For 8 crystals of space group Pm that contain tin, formation energy, density and band gap were computed with AM05, using SIESTA, and are collected below. The column for mean atomic mass is fixed by each formula and was not calculated.

```
crystal	formation energy (eV/atom)	density (g/cm³)	band gap (eV)	mean atomic mass (u)
SiGe5Sn2	0.07	5.0	0.00	78.58
SiGe10Sn4C	0.25	5.3	0.00	77.58
Ge5Sn2C	0.54	5.4	0.00	76.57
CuAg2AuPd2Sn2	-0.19	11.5	0.00	115.81
SiGe3Sn2N8	-0.11	5.3	1.26	42.53
Tl2GeSnCl6	-1.09	4.6	2.60	81.28
K2GeSnCl6	-1.52	2.7	2.64	48.22
Cs2GeSnCl6	-1.58	3.3	3.23	66.99
```

Sorting by band gap roughly reverses the order by formation energy, with a larger band gap usually meaning a lower formation energy. An exception is SiGe3Sn2N8 against CuAg2AuPd2Sn2. Its band gap is larger (1.26 eV against 0.00 eV), yet its formation energy is higher (-0.11 eV/atom against -0.19 eV/atom). Those that contain chlorine, 3 in number, average a band gap of 2.82 eV. For the other crystals the mean is 0.25 eV. Not all of these crystals are known to be makeable, and calculations like these cannot tell. Some are paper crystals only.